Here are 8 films with (100) faces that contain oxygen, and for each one we've got the mean nearest-neighbour distance and band gap, computed with PBEsol using the unnamed code.

```
crystal          crystal structure                    film  mean nearest-neighbour distance (Å)  band gap (eV)
HfSiO4(100)                 Pmn2_1                   4.5 Å                               1.7352            3.0
LaTaSiGeO8(100)              I-4m2                  10.4 Å                               1.7796            2.6
TaCrO4(100)                 Pmn2_1                   9.1 Å                               1.8366            0.3
TiNbO4(100)                   Cmmm                   6.6 Å                               1.8949            0.0
LiInO2(100)               I4_1/amd                   8.7 Å                               2.1306            1.9
Sr2FeClO3(100)              P4/nmm                   9.7 Å                               2.2301            0.0
ThAgPO(100)                      –  8 Å, Th at the surface                               2.3868            0.0
LaInO(100)                  P4/nmm                   4.0 Å                               2.4514            0.0
```

Crystals with a larger band gap mostly have a smaller mean nearest-neighbour distance. One exception is LiInO2(100) against TaCrO4(100): LiInO2(100) has the larger band gap (1.9 eV versus 0.3 eV), but its mean nearest-neighbour distance is larger, 2.1306 Å versus 1.8366 Å.